Each of the 14 point defects in crystals that contain carbon in the table has been treated with r2SCAN in VASP, and the distance to the site's neighbours, change in volume per atom, density of states near the Fermi level and substitution energy given there are the results of these calculations.

```
crystal,crystal structure,defect,mean distance to neighbours (Å),change in volume (%),DOS within 0.4 eV of the Fermi level (states/eV per atom),substitution energy (eV)
HfTi2CN2,P3m1,"W-doped, cell of 24 atoms",2.207,-1.4,0.36,2.869
Hf2SnC,P6_3/mmc,"In-doped, cell of 32 atoms",3.203,0.1,0.33,-0.068
Ge2PbC3,P3m1,"B-doped, cell of 24 atoms",1.803,-4.3,0.08,0.285
TaSi4C5,P3m1,"Ga-doped, cell of 40 atoms",2.031,-0.9,0.07,-0.314
HfTaC2,R-3m,"V-doped, cell of 28 atoms",2.216,-1.1,0.29,0.897
MoC,P6_3/mmc,"V-doped, cell of 32 atoms",2.165,-0.6,0.44,0.133
Zr2NbC2N,P-3m1,"Ta-doped, cell of 24 atoms",2.262,-0.1,0.25,-0.091
HfTiCN,I-4m2,"Bi-doped, cell of 32 atoms",2.403,3.7,0.26,7.854
Nb2Cr2CN,P4mm,"Ta-doped, cell of 24 atoms",2.181,-0.1,0.42,-0.111
Zr2CN,R-3m,"Nb-doped, cell of 28 atoms",2.294,-1.0,0.25,1.230
MoSi4C5,P3m1,"B-doped, cell of 40 atoms",1.758,-1.6,0.18,1.450
Zr2CS,P6_3/mmc,"B-doped, cell of 32 atoms",2.363,0.7,0.20,0.611
Zr3HfCN3,P3m1,"F-doped, cell of 32 atoms",2.417,0.2,0.25,-2.723
WSiC2,R3m,"N-doped, cell of 28 atoms",1.987,-0.7,0.35,-1.710
```

No crystal in the table exceeds In-doped Hf2SnC in distance to the site's neighbours (3.203 Å), and none falls below B-doped MoSi4C5 (1.758 Å). Broadly speaking, change in volume per atom and distance to the site's neighbours move together: the crystals whose change in volume per atom is larger mostly show a larger distance to the site's neighbours. The tendency is not without exceptions. Thus Ta-doped Nb2Cr2CN has a larger change in volume per atom than Nb-doped Zr2CN (-0.1 % against -1.0 %), yet its distance to the site's neighbours is smaller: 2.181 Å compared with 2.294 Å. A further exception is provided by N-doped WSiC2 and W-doped HfTi2CN2. Although N-doped WSiC2 has the larger change in volume per atom (-0.7 % against -1.4 %), its distance to the site's neighbours is smaller than that of W-doped HfTi2CN2 (1.987 Å against 2.207 Å).

Each defect is taken as neutral, and its energy is stated for atoms exchanged with the pure elements.